**Density of states near the Fermi level, density and mean nearest-neighbour distance for crystals of space group Pmm2**

Listed: density of states near the Fermi level, density and mean nearest-neighbour distance of 18 crystals of space group Pmm2. All values were calculated with r2SCAN in VASP.

| crystal | DOS within 0.2 eV of the Fermi level (states/eV per atom) | density (g/cm³) | mean nearest-neighbour distance (Å) |
|---|---|---|---|
| MnFe3 | 1.1 | 9.260 | 2.3885 |
| Sc2HfNbAg4 | 1.0 | 8.698 | 2.8979 |
| Al3InSb4 | 0.6 | 4.780 | 2.7169 |
| ZrTiV2Si4 | 0.5 | 4.894 | 2.5155 |
| Ta2ReMoP4 | 0.5 | 10.673 | 2.4655 |
| Al2Ni3Cu3 | 0.5 | 7.613 | 2.5093 |
| HfTa2NbSi4 | 0.4 | 9.487 | 2.6423 |
| TiTa2NbSi4 | 0.4 | 8.196 | 2.6077 |
| TaWAs2 | 0.4 | 12.734 | 2.5790 |
| Zr2HfTiSi4 | 0.4 | 6.273 | 2.6662 |
| TaNbWMoN4 | 0.4 | 12.050 | 2.1935 |
| In3Cu4Sn | 0.3 | 8.434 | 2.6223 |
| MgSnP2C2 | 0.3 | 3.332 | 1.9732 |
| TiNbPb2O6 | 0.3 | 8.392 | 2.0981 |
| NbW3C2N2 | 0.2 | 13.748 | 2.1804 |
| Ge5Pb3 | 0.2 | 6.956 | 2.6053 |
| AlGa3Sb3N | 0.1 | 5.508 | 2.4166 |
| Al2In2PN3 | 0.1 | 4.967 | 2.0492 |

The density is of no clear help in judging the density of states near the Fermi level for these crystals. NbW3C2N2 has the highest density (13.748 g/cm³) and MgSnP2C2 the lowest density (3.332 g/cm³). The 3 crystals that contain tungsten have a mean density of 12.844 g/cm³, the others one of 7.164 g/cm³.

Whether each of these crystals can actually be made is not established by such calculations, and some are known only on paper.